### Calculated distance to the site's neighbours and change in volume per atom of indium-doped crystals

We begin with a table of 14 indium-doped crystals, giving the distance to the site's neighbours and change in volume per atom of each as calculated with PBEsol in the program GPAW.

| crystal | crystal structure | defect | mean distance to neighbours (Å) | change in volume (%) |
|---|---|---|---|---|
| TlMo3Se3 | P6_3/m | In-doped, cell of 28 atoms | 3.453 | -0.682 |
| CdSnSe2 | P4/mmm | In-doped, cell of 32 atoms | 2.977 | 0.666 |
| Cs2SnI6 | Fm-3m | In-doped, cell of 36 atoms | 2.908 | -0.147 |
| V3Ge | Pm-3n | In-doped, cell of 32 atoms | 2.738 | 1.624 |
| CoGe | P2_13 | In-doped, cell of 32 atoms | 2.704 | 1.711 |
| SiGe | P-6m2 | In-doped, cell of 36 atoms | 2.544 | 1.434 |
| Si2Ge | Cm | In-doped, cell of 36 atoms | 2.538 | 1.129 |
| Si7Ge5 | Cm | In-doped, cell of 24 atoms | 2.525 | 1.863 |
| AlP | zinc blende | In-doped, cell of 32 atoms | 2.514 | 1.246 |
| Si11Ge | P3m1 | In-doped, cell of 48 atoms | 2.511 | 0.817 |
| ZnGeN2 | R-3m | In-doped, cell of 28 atoms | 2.246 | 3.347 |
| MgZnO2 | C2/m | In-doped, cell of 36 atoms | 2.192 | 3.346 |
| SiC3 | P3m1 | In-doped, cell of 36 atoms | 2.032 | 2.665 |
| Li2PtH4 | I4/mmm | In-doped, cell of 28 atoms | 1.773 | 7.485 |

The distance to the site's neighbours is largest for In-doped TlMo3Se3 (3.453 Å) and smallest for In-doped Li2PtH4 (1.773 Å). The distance to the site's neighbours and the change in volume per atom broadly move in opposite directions: the crystals with a larger distance to the site's neighbours are, for the most part, those with a smaller change in volume per atom. This does not hold for every pair. Although the distance to the site's neighbours of In-doped CoGe (2.704 Å) is larger than that of In-doped Si11Ge (2.511 Å), the change in volume per atom of In-doped CoGe is larger: 1.711 % against 0.817 %. Likewise, In-doped V3Ge has a larger distance to the site's neighbours than In-doped Si2Ge (2.738 Å and 2.538 Å respectively), while its change in volume per atom is larger (1.624 % and 1.129 %).